**Calculated ionisation energy, surface energy and electron affinity of films that contain boron**

The ionisation energy, surface energy and electron affinity shown here for 7 films that contain boron are calculated values. GPAW 26.7.0 was used, with r2SCAN as the method.

```json
[
  {"crystal": "LiBC(11-20)", "crystal structure": "P6_3/mmc", "film": "8.2 Å", "ionisation energy (eV)": 4.615, "surface energy (J/m²)": 2.85, "electron affinity (eV)": 3.17},
  {"crystal": "FeB2(100)", "crystal structure": "Pnma", "film": "4.8 Å", "ionisation energy (eV)": 5.320, "surface energy (J/m²)": 2.73, "electron affinity (eV)": 5.20},
  {"crystal": "BSi2As(110)", "crystal structure": "I-42d", "film": "3.6 Å", "ionisation energy (eV)": 4.935, "surface energy (J/m²)": 1.25, "electron affinity (eV)": 4.54},
  {"crystal": "B3P2N(100)", "crystal structure": "Imm2", "film": "7.5 Å", "ionisation energy (eV)": 5.819, "surface energy (J/m²)": 1.19, "electron affinity (eV)": 4.60},
  {"crystal": "B2Te5(100)", "crystal structure": "I4/m", "film": "11.5 Å", "ionisation energy (eV)": 5.291, "surface energy (J/m²)": 0.23, "electron affinity (eV)": 4.50},
  {"crystal": "NaBF4(001)", "crystal structure": "Cmcm", "film": "3.5 Å", "ionisation energy (eV)": 9.591, "surface energy (J/m²)": 0.18, "electron affinity (eV)": 1.04},
  {"crystal": "B2PN(11-20)", "crystal structure": "R3m", "film": "5.8 Å", "ionisation energy (eV)": 5.556, "surface energy (J/m²)": -0.10, "electron affinity (eV)": 4.10}
]
```

The highest surface energy in the table is found for LiBC(11-20) (2.85 J/m²), the lowest for B2PN(11-20) (−0.10 J/m²). Ionisation energy and surface energy tend to run in opposite directions: where the ionisation energy is higher, the surface energy is mostly lower. This does not hold for every pair. FeB2(100) has a higher ionisation energy than BSi2As(110) (5.320 eV against 4.935 eV), but a higher surface energy (2.73 J/m² against 1.25 J/m²).